Formation energy, lattice parameter a and minimum direct gap of crystals of space group Fm-3m that contain oxygen

The formation energy, lattice parameter a and minimum direct gap of 10 crystals of space group Fm-3m that contain oxygen are tabulated below. I obtained them from calculations with PBEsol, carried out in VASP 6.6.1.

| crystal | formation energy (eV/atom) | a (Å) | minimum direct gap (eV) |
|---|---|---|---|
| LaTaSn2O6 | -2.13 | 8.561 | 1.2 |
| Ba2YNbO6 | -3.21 | 8.423 | 3.0 |
| KBa2BrO6 | -1.51 | 8.397 | 1.6 |
| Ba2CaWO6 | -2.89 | 8.387 | 2.8 |
| BaCaSn2O6 | -2.26 | 8.153 | 1.1 |
| Sr2ScNbO6 | -3.23 | 8.067 | 2.7 |
| Ca2ScTaO6 | -3.18 | 7.997 | 3.1 |
| La2ZnSnO6 | -2.45 | 7.996 | 2.0 |
| ZrTiGe2O6 | -2.11 | 7.925 | 1.7 |
| CaAsO3 | -1.94 | 7.753 | 1.8 |

Crystals with a higher formation energy tend to have a smaller minimum direct gap, though not in every case. An example against the trend: CaAsO3 has a higher formation energy than BaCaSn2O6, -1.94 eV/atom compared with -2.26 eV/atom, and still a larger minimum direct gap, 1.8 eV compared with 1.1 eV. The same happens with Ca2ScTaO6 and Sr2ScNbO6. Although Ca2ScTaO6 has the higher formation energy (-3.18 eV/atom versus -3.23 eV/atom), its minimum direct gap is larger: 3.1 eV against 2.7 eV for Sr2ScNbO6. I find the highest formation energy for KBa2BrO6, -1.51 eV/atom, and the lowest formation energy for Sr2ScNbO6, -3.23 eV/atom.